We compute the band gaps of 8 crystals of space group Cm that contain silicon with rSCAN, using VASP, and collect the results in the table below. All calculations use structures that we first relax with r2SCAN. We obtain the mean atomic mass from the chemical formula, not from the calculations.

```
crystal        mean atomic mass (u)  band gap (eV)
HfAl4Si2GeO14                  29.1           4.64
HfGa4Si2GeO14                  36.8           3.57
HfIn4Si2GeO14                  45.0           3.08
Si5Ge3Sn2                      59.6           0.29
Zr3HfSi8                       56.4           0.00
Si5Ge3PbC3                     50.1           0.00
Si5Ge2Sn2C                     53.5           0.00
SiSn                           73.4           0.00
```

Along the series HfAl4Si2GeO14 4.64 eV, HfGa4Si2GeO14 3.57 eV, HfIn4Si2GeO14 3.08 eV, only one element changes, moving down a group, and the band gap falls at each step. The mean atomic mass and the band gap run in opposite directions: where the mean atomic mass is higher, the band gap is usually smaller. Si5Ge3Sn2 and Si5Ge3PbC3 illustrate a departure: the mean atomic mass is 59.6 u for Si5Ge3Sn2 and 50.1 u for Si5Ge3PbC3, but the band gap of Si5Ge3Sn2 (0.29 eV) is larger than that of Si5Ge3PbC3 (0.00 eV). Averaged over the 3 crystals that contain oxygen, the band gap is 3.76 eV. The other crystals give a mean of 0.06 eV.